VASP 6.6.1 was used with r2SCAN+rVV10 for all entries. The table holds volume per atom, density and band gap. It covers 18 crystals with the antifluorite structure.

```
crystal  volume per atom (Å³)  density (g/cm³)  band gap (eV)
Hg2Sn                  27.641            10.41           0.00
Al2Pd                  17.029             5.21           0.00
Mg2Ge                  21.254             3.16           0.39
In2Sn                  30.250             6.37           0.00
K2Te                   44.775             2.54           2.53
Cd2C                   16.430             7.98           0.00
Li2O                    7.936             2.08           5.67
Al2Ru                  16.357             5.25           0.00
Na2O                   13.639             2.52           2.67
Rb2Te                  51.003             3.24           2.21
Na2S                   22.804             1.89           3.07
Mg2Si                  21.022             2.02           0.40
Be2C                    6.745             2.46           1.49
Rb2S                   38.297             2.93           2.28
Na2Te                  31.794             3.02           2.63
Ag2Sn                  22.210             8.34           0.00
Li2Te                  22.792             3.44           2.85
Ag2O                   15.247             8.41           0.00
```

Rb2Te has the largest volume per atom in the table, at 51.003 Å³. Be2C has the smallest, at 6.745 Å³. In this set, the band gap does not follow the volume per atom in any clear way. Here the volume per atom grows steadily: Li2Te 22.792 Å³, Na2Te 31.794 Å³, K2Te 44.775 Å³, Rb2Te 51.003 Å³. The only change is one element, going down its group.